We consider here 8 crystals of space group F-43m that contain arsenic, whose formation energy and lattice parameter a were computed with PBE in VASP and are listed in the table that follows. It should be borne in mind that the mean atomic mass follows from the formula rather than from the calculations.

| crystal | mean atomic mass (u) | formation energy (eV/atom) | a (Å) |
|---|---|---|---|
| InAu4As | 162.9 | 0.095 | 7.87 |
| Fe4SbAs | 70.0 | 0.032 | 11.23 |
| BaCaLaAsO6 | 48.7 | -2.436 | 8.39 |
| Cr4Al13As4 | 40.9 | -0.100 | 11.05 |
| GaAlAs2 | 61.6 | -0.415 | 11.48 |
| Fe2Co2SbAs | 71.0 | -0.026 | 11.26 |
| BaCaYAsO6 | 43.7 | -2.528 | 8.16 |
| BaCaLuAsO6 | 52.3 | -2.569 | 8.07 |

The extremes of lattice parameter a are found in GaAlAs2 (11.48 Å) and InAu4As (7.87 Å). Knowing the formation energy of a crystal in this set would tell one little about its lattice parameter a. The 3 crystals that contain calcium have a mean lattice parameter a of 8.21 Å, the remainder one of 10.58 Å.